Crystals that contain bromine, calculated minimum optical phonon frequency and formation energy

For 16 crystals that contain bromine, minimum optical phonon frequency and formation energy were calculated with rVV10 using the unnamed plane-wave code. The results are tabulated below.

```
crystal     structure  min. optical phonon at Γ (cm⁻¹)  formation energy (eV/atom)
Ge2BrN         Pmn2_1                             61.5                     -0.1865
SnPbBr4        P4/nmm                            -40.9                     -0.9868
SnBiBr           P3m1                             45.8                     -0.3158
ScPbSbBr2       P-6m2                            -89.5                     -0.5143
SnPBr            P3m1                             28.0                     -0.2860
RbKAl2Br8        Cmmm                            -44.8                     -1.4711
MgMnBr2Cl2       C2/m                             78.3                     -1.5254
ScPbAsBr2       P-6m2                            -77.5                     -0.7303
GePbI2Br2        P2/m                            -40.6                     -0.9241
AgPbSeBr       P4/nmm                            -71.5                     -0.1368
PbBr2            R-3m                             67.6                     -1.1766
CrSBr            Pmmn                             70.9                     -0.9357
SnAsBr           P3m1                             22.1                     -0.3164
TaBr3O           C2/m                             30.6                     -1.7490
Sn3I5Br          P3m1                             15.7                     -0.9106
Pb3I5Br          P3m1                             15.1                     -1.0194
```

Of the crystals listed, MgMnBr2Cl2 has the highest minimum optical phonon frequency (78.3 cm⁻¹) and ScPbSbBr2 the lowest minimum optical phonon frequency (-89.5 cm⁻¹). The minimum optical phonon frequency and the formation energy show no clear relation in this table. The mean minimum optical phonon frequency is -33.9 cm⁻¹ for the 7 crystals that contain lead and 34.2 cm⁻¹ for the remainder.

Frequencies listed as negative are imaginary, which shows that the structure is not stable in this form.